**Calculated density of states near the Fermi level and distance to the site's neighbours for sulfur-doped crystals that contain carbon**

For this exercise we calculated the density of states near the Fermi level and distance to the site's neighbours of 7 sulfur-doped crystals that contain carbon with PBEsol, using Quantum ESPRESSO 7.5, and collected the results in the table.

<table>
<tr><th>crystal</th><th>crystal structure</th><th>defect</th><th>DOS within 0.4 eV of the Fermi level (states/eV per atom)</th><th>mean distance to neighbours (Å)</th></tr>
<tr><td>Ti4CN3</td><td>Pm-3m</td><td>S-doped, cell of 32 atoms</td><td>0.404</td><td>2.293</td></tr>
<tr><td>Nb2WCN2</td><td>P3m1</td><td>S-doped, cell of 24 atoms</td><td>0.148</td><td>2.330</td></tr>
<tr><td>ZrTiSeC</td><td>R3m</td><td>S-doped, cell of 28 atoms</td><td>0.375</td><td>2.671</td></tr>
<tr><td>TaNbCN</td><td>P3m1</td><td>S-doped, cell of 36 atoms</td><td>0.447</td><td>2.348</td></tr>
<tr><td>Ti2CN</td><td>R-3m</td><td>S-doped, cell of 28 atoms</td><td>0.331</td><td>2.309</td></tr>
<tr><td>Hf2TiCN2</td><td>P3m1</td><td>S-doped, cell of 24 atoms</td><td>0.301</td><td>2.394</td></tr>
<tr><td>Zr2CN</td><td>P-6m2</td><td>S-doped, cell of 32 atoms</td><td>0.261</td><td>2.559</td></tr>
</table>

We looked for a link between the density of states near the Fermi level and the distance to the site's neighbours in this table and found none that is clear. The distance to the site's neighbours is largest for S-doped ZrTiSeC, at 2.671 Å, and smallest for S-doped Ti4CN3, at 2.293 Å.